**Minimum direct gaps of crystals of three elements**

For 9 crystals of three elements we have calculated the minimum direct gaps with LDA, using VASP 6.6.1, and the results are collected in the following table. The crystal structures had been relaxed beforehand with another method, r2SCAN. Unlike the other columns, the mean atomic mass is not calculated but follows from the formula alone.

| crystal | structure | mean atomic mass (u) | minimum direct gap (eV) |
|---|---|---|---|
| NbAlO4 | P-1 | 31 | 2.88 |
| MgZn2N2 | P-3m1 | 37 | 0.37 |
| SnSe2O6 | Pa-3 | 41 | 2.95 |
| Al4As3P | Cm | 45 | 1.66 |
| Zr3HfO8 | Cmmm | 48 | 3.27 |
| KNaBr2 | P-3m1 | 55 | 3.81 |
| CdSnO3 | R-3 | 56 | 1.18 |
| HfSnO4 | Cmmm | 60 | 2.27 |
| KInBr2 | P-3m1 | 78 | 2.50 |

One looks in vain here for a clear link between the mean atomic mass and the minimum direct gap. The largest minimum direct gap in the table belongs to KNaBr2 (3.81 eV), the smallest to MgZn2N2 (0.37 eV).